Table of formation energy and mean nearest-neighbour distance for crystals of space group P4/nmm

This entry covers 8 crystals of space group P4/nmm. Their formation energy and mean nearest-neighbour distance come from PBEsol calculations run in the unnamed code.

| crystal | formation energy (eV/atom) | mean nearest-neighbour distance (Å) |
|---|---|---|
| ThBiTe | -0.937 | 3.212 |
| ThSbTe | -1.066 | 3.182 |
| ThAsTe | -1.186 | 3.078 |
| CsNaSe | -0.806 | 2.980 |
| CoCu4Ag2Rh | 0.227 | 2.580 |
| LaCrBiO | -1.390 | 2.542 |
| ZnFe2Co4Si | -0.257 | 2.388 |
| BaSrZrSnO6 | -2.850 | 2.218 |

Of all the crystals listed, CoCu4Ag2Rh comes out with the highest formation energy (0.227 eV/atom), while BaSrZrSnO6 has the lowest (-2.850 eV/atom). Sorting the crystals by formation energy does not bring any clear order into the mean nearest-neighbour distance. In the series ThAsTe -1.186 eV/atom, ThSbTe -1.066 eV/atom, ThBiTe -0.937 eV/atom, only one element changes, moving down its group, and the formation energy goes up at every step.